For this report I calculated the elastic constant C11, longitudinal speed of sound and mean nearest-neighbour distance of 10 crystals that contain carbon, using MACE-MPA-0 in MACE, and the results are gathered in the table below.

| crystal | structure | C11 (GPa) | longitudinal speed of sound (km/s) | mean nearest-neighbour distance (Å) |
|---|---|---|---|---|
| Zr2BC | P4/mmm | 388.04 | 7.89 | 2.4046 |
| In2CN | R-3m | 172.60 | 4.70 | 2.3739 |
| Zr4C3N | Pm-3m | 536.51 | 8.84 | 2.3440 |
| MgSnSeC | R3m | 92.19 | 4.15 | 2.2640 |
| SnC | zinc blende | 166.95 | 5.42 | 2.1854 |
| Si3Ge5C2 | R3m | 128.12 | 5.26 | 2.1630 |
| Ge2SnC | R3m | 141.36 | 4.81 | 2.1591 |
| ZnSe3C | R-3c | 65.02 | 3.34 | 2.0382 |
| Co8CN | Fm-3m | 390.10 | 6.46 | 1.9896 |
| MgHgC2O6 | R-3 | 173.45 | 5.06 | 1.4897 |

Of the crystals in the table, Zr2BC has the largest mean nearest-neighbour distance (2.4046 Å) and MgHgC2O6 has the smallest mean nearest-neighbour distance (1.4897 Å). Knowing the mean nearest-neighbour distance of a crystal in this table does not say much about its longitudinal speed of sound. With nearly equal mean nearest-neighbour distance, 2.3739 Å for In2CN and 2.3440 Å for Zr4C3N, the two crystals still have a clearly different longitudinal speed of sound, 4.70 km/s and 8.84 km/s.